# Crystals of space group Pa-3: mean nearest-neighbour distance and density

Below you'll find 10 crystals of space group Pa-3 with their mean nearest-neighbour distance and density. These are calculated values. The method was PET-OMAD-S, run in UPET.

```
crystal  mean nearest-neighbour distance (Å)  density (g/cm³)
CoTe2                                 2.5636             8.64
PdTe2                                 2.7223             8.40
PdSe2                                 2.4873             7.54
PdS2                                  2.1965             5.63
ReTe2                                 2.6751            10.74
PtN2                                  1.6334            13.43
TiS2                                  2.4330             3.57
MgH2                                  1.9570             1.59
SiSe2                                 2.5039             5.38
PbO2                                  2.2006            10.15
```

The mean nearest-neighbour distance of PdTe2 is the largest here, 2.7223 Å. The mean nearest-neighbour distance of PtN2 is the smallest, 1.6334 Å. I see no clear relation between mean nearest-neighbour distance and density in this table. Only one element changes along PdS2 2.1965 Å, PdSe2 2.4873 Å, PdTe2 2.7223 Å, going down a group. The mean nearest-neighbour distance rises at each step.